**Summary of elastic constant C33, minimum optical phonon frequency and elastic constant C13 for crystals of three elements**

For 11 crystals of three elements, the elastic constant C33, minimum optical phonon frequency and elastic constant C13 were calculated with PET-MAD-S 1.6 in UPET 0.3.1. The results are given in the following table.

```
crystal   structure  C33 (GPa)  min. optical phonon at Γ (cm⁻¹)  C13 (GPa)
WMo2S9        P-3m1     123.84                            10.16         95
In5As2P3        R3m     112.57                            34.37         36
Cd2AsCl         R3m      39.61                            35.30         17
SrCdF4       P4/nmm     152.31                            50.00         61
BeSnAs2         R3m     130.29                            61.68         29
ScAl8Cu4     I4/mmm     181.75                            78.86         59
SrCa2F6      I4/mmm     155.35                           105.26         47
CuAsN2        I-42d     242.58                           107.17        129
Si2CN          R-3m     569.96                           116.98         49
Nb4CN3        P-3m1     637.12                           120.75         87
Al3PN2         P3m1     341.56                           132.56         88
```

As a rule, though not without exceptions, the crystals with the higher elastic constant C33 are also those with the higher minimum optical phonon frequency. The tendency is not followed by WMo2S9 and Cd2AsCl. Here WMo2S9 has the higher elastic constant C33, 123.84 GPa compared with 39.61 GPa, while its minimum optical phonon frequency of 10.16 cm⁻¹ is lower than the value of 35.30 cm⁻¹ for Cd2AsCl. Despite closely similar values of elastic constant C33 (152.31 GPa for SrCdF4, 155.35 GPa for SrCa2F6), the minimum optical phonon frequency is 50.00 cm⁻¹ for SrCdF4 and 105.26 cm⁻¹ for SrCa2F6.